We calculated the formation energy, maximum atomic spin moment and volume per atom of 12 crystals that contain barium. The method was PBE, and the runs were done in VASP. The mean atomic mass is the exception among the columns. It follows from the formula alone.

```
crystal                 mean atomic mass (u)  formation energy (eV/atom)  max. spin moment of an atom (μB)  volume per atom (Å³)
Ba4In13Ni9 (P-6m2)                        99                       -0.22                              0.00                 22.13
Ba3Co4Sn4 (I-43m)                        102                       -0.22                              0.01                 24.02
BaFe6Ni3As5 (P6_3/mmc)                    68                       -0.30                              2.05                 15.22
BaCo2Bi2O (P4/mmm)                       115                       -0.30                              1.40                 22.72
Ba3Fe4As4 (Pmmm)                          85                       -0.31                              2.66                 23.47
Ba2Co4Ge5 (Cmcm)                          79                       -0.39                              0.00                 18.39
Ba2Al4Co2Pd3 (Cmce)                       75                       -0.48                              0.00                 19.93
BaMnBiAs (I4/mmm)                        119                       -0.61                              3.74                 29.14
Ba2Co3As2P2 (Ibam)                        74                       -0.67                              0.00                 22.74
BaCoP (P2_13)                             76                       -0.70                              0.00                 20.92
BaNiAs (P2_13)                            90                       -0.75                              0.00                 23.55
Ba2TiCrO6 (P4/mmm)                        47                       -2.72                              1.90                 12.61
```

Now compare the mean atomic mass with the volume per atom. Crystals whose mean atomic mass is higher mostly have a larger volume per atom too. This is a tendency, not a strict rule. Compare BaCo2Bi2O with BaNiAs. The mean atomic mass is 115 u for BaCo2Bi2O and 90 u for BaNiAs. The volume per atom is 22.72 Å³ for BaCo2Bi2O and 23.55 Å³ for BaNiAs. So here the trend breaks, since the volume per atom of BaCo2Bi2O is smaller. BaMnBiAs has the largest volume per atom here, 29.14 Å³. Ba2TiCrO6 has the smallest, 12.61 Å³. A word of caution. Some of these crystals exist only on paper. Calculations of this kind cannot tell whether they can be made.